Crystals of space group P-6m2 that contain nitrogen: heat capacity at 300 K, mean nearest-neighbour distance and basal-plane thermal expansion coefficient at 300 K

For 9 crystals of space group P-6m2 that contain nitrogen, we calculate the heat capacity at 300 K, mean nearest-neighbour distance and basal-plane thermal expansion coefficient at 300 K with PET-OMAD-S, running the calculations in UPET, and collect the results in the table below.

```json
[
  {"crystal": "TiNbN2", "isobaric heat capacity at 300 K (J/(K·mol of atoms))": 18.67, "mean nearest-neighbour distance (Å)": 2.141, "basal-plane thermal expansion coefficient at 300 K (×10⁻⁶/K)": 6.70},
  {"crystal": "ZrTiN2", "isobaric heat capacity at 300 K (J/(K·mol of atoms))": 19.13, "mean nearest-neighbour distance (Å)": 2.173, "basal-plane thermal expansion coefficient at 300 K (×10⁻⁶/K)": 7.25},
  {"crystal": "VWN2", "isobaric heat capacity at 300 K (J/(K·mol of atoms))": 18.70, "mean nearest-neighbour distance (Å)": 2.108, "basal-plane thermal expansion coefficient at 300 K (×10⁻⁶/K)": 4.59},
  {"crystal": "NbVN2", "isobaric heat capacity at 300 K (J/(K·mol of atoms))": 18.10, "mean nearest-neighbour distance (Å)": 2.112, "basal-plane thermal expansion coefficient at 300 K (×10⁻⁶/K)": 4.88},
  {"crystal": "TaVN2", "isobaric heat capacity at 300 K (J/(K·mol of atoms))": 18.34, "mean nearest-neighbour distance (Å)": 2.117, "basal-plane thermal expansion coefficient at 300 K (×10⁻⁶/K)": 4.70},
  {"crystal": "TiWN2", "isobaric heat capacity at 300 K (J/(K·mol of atoms))": 18.32, "mean nearest-neighbour distance (Å)": 2.142, "basal-plane thermal expansion coefficient at 300 K (×10⁻⁶/K)": 5.17},
  {"crystal": "Ta2MoN3", "isobaric heat capacity at 300 K (J/(K·mol of atoms))": 19.59, "mean nearest-neighbour distance (Å)": 2.195, "basal-plane thermal expansion coefficient at 300 K (×10⁻⁶/K)": 5.37},
  {"crystal": "Ta2NbN3", "isobaric heat capacity at 300 K (J/(K·mol of atoms))": 19.20, "mean nearest-neighbour distance (Å)": 2.210, "basal-plane thermal expansion coefficient at 300 K (×10⁻⁶/K)": 5.80},
  {"crystal": "ZrHfN2", "isobaric heat capacity at 300 K (J/(K·mol of atoms))": 19.79, "mean nearest-neighbour distance (Å)": 2.253, "basal-plane thermal expansion coefficient at 300 K (×10⁻⁶/K)": 6.46}
]
```

Between VWN2, at 4.59 ×10⁻⁶/K, and ZrTiN2, at 7.25 ×10⁻⁶/K, lie the basal-plane thermal expansion coefficients at 300 K of all the other crystals. Where the mean nearest-neighbour distance is larger, the basal-plane thermal expansion coefficient at 300 K tends to be larger too. Compare Ta2MoN3 with TiNbN2. The mean nearest-neighbour distance is larger for Ta2MoN3, 2.195 Å against 2.141 Å, and still the basal-plane thermal expansion coefficient at 300 K of Ta2MoN3 is smaller: 5.37 ×10⁻⁶/K against 6.70 ×10⁻⁶/K. Among the crystals, 3 contain vanadium. Their mean basal-plane thermal expansion coefficient at 300 K is 4.72 ×10⁻⁶/K, against 6.12 ×10⁻⁶/K for all the others. Similar mean nearest-neighbour distances do not guarantee similar basal-plane thermal expansion coefficients at 300 K. TiNbN2 has 2.141 Å and 6.70 ×10⁻⁶/K, while TiWN2 has 2.142 Å and 5.17 ×10⁻⁶/K.